The table below gives density of states near the Fermi level and distance to the site's neighbours for 11 point defects in crystals that contain sulfur, calculated with PBE+D3(BJ) using GPAW.

| crystal | crystal structure | defect | DOS within 0.4 eV of the Fermi level (states/eV per atom) | mean distance to neighbours (Å) |
|---|---|---|---|---|
| TaMoS4 | P-6m2 | Nb-doped, cell of 24 atoms | 0.3 | 2.450 |
| TaMoSe3S | P3m1 | 16.7% P | 0.4 | 2.457 |
| HfNbS4 | P-3m1 | Ta-doped, cell of 24 atoms | 0.3 | 2.484 |
| TaMoSe2S2 | P3m1 | Nb-doped, cell of 24 atoms | 0.5 | 2.512 |
| TaS2 | CdI2 type | 25% Sc | 0.3 | 2.516 |
| WSnSe2S2 | P3m1 | Mo-doped, cell of 24 atoms | 0.2 | 2.523 |
| TiS2 | CdI2 type | 11.1% Sc, +3% biaxial strain in the (0001) plane | 0.2 | 2.527 |
| VSbS4 | P-6m2 | Hf-doped, cell of 24 atoms | 0.5 | 2.543 |
| ZrMoS4 | Pmma | 12.5% Br | 0.5 | 2.662 |
| NbS2 | CdI2 type | Br-doped, +1% biaxial strain in the (0001) plane, cell of 27 atoms | 0.4 | 2.718 |
| Sn2TeSeS2 | P3m1 | 25% Ga, +1% biaxial strain in the (0001) plane | 0.3 | 2.919 |

The density of states near the Fermi level and the distance to the site's neighbours do not follow each other in any clear way here. Sn2TeSeS2 with 25% Ga has the largest distance to the site's neighbours in the table, at 2.919 Å. The smallest distance to the site's neighbours belongs to Nb-doped TaMoS4, at 2.450 Å.